Mean nearest-neighbour distance, surface energy and minimum direct gap of films that contain arsenic

For 10 films that contain arsenic we calculated the mean nearest-neighbour distance, surface energy and minimum direct gap with PBEsol, using GPAW, and the results are collected in the following table.

```
crystal	crystal structure	film	mean nearest-neighbour distance (Å)	surface energy (J/m²)	minimum direct gap (eV)
BiAsO4(001)	I4_1/a	11.6 Å	1.8341	0.548	2.7
Al5As3P2(010)	Cm	4.0 Å	2.3390	0.719	2.2
AlAs(110)	zinc blende	4.0 Å	2.4003	0.672	2.1
Al4AsP3(010)	Cm	7.8 Å	2.3516	0.923	1.5
LiBeAs(100)	P4/nmm	3.7 Å	2.2926	0.664	1.4
GaAlAs2(010)	Pmc2_1	6.9 Å	2.4190	0.693	1.4
AlInAs2(11-20)	R3m	8.3 Å	2.4905	0.631	1.3
GaIn2As3(11-20)	P3m1	8.4 Å	2.5344	0.541	1.0
Ga3Sb2As(100)	Imm2	8.4 Å	2.5177	0.575	0.9
MgGeAsP(11-20)	R3m	8.0 Å	2.3870	0.366	0.4
```

Crystals with a larger minimum direct gap mostly have a smaller mean nearest-neighbour distance. The tendency does not hold everywhere. Compare AlInAs2(11-20) and MgGeAsP(11-20): the minimum direct gap is 1.3 eV for AlInAs2(11-20) and 0.4 eV for MgGeAsP(11-20), while the mean nearest-neighbour distance is 2.4905 Å for AlInAs2(11-20) and 2.3870 Å for MgGeAsP(11-20), so the mean nearest-neighbour distance of AlInAs2(11-20) is larger. The minimum direct gap spans from 0.4 eV for MgGeAsP(11-20) to 2.7 eV for BiAsO4(001).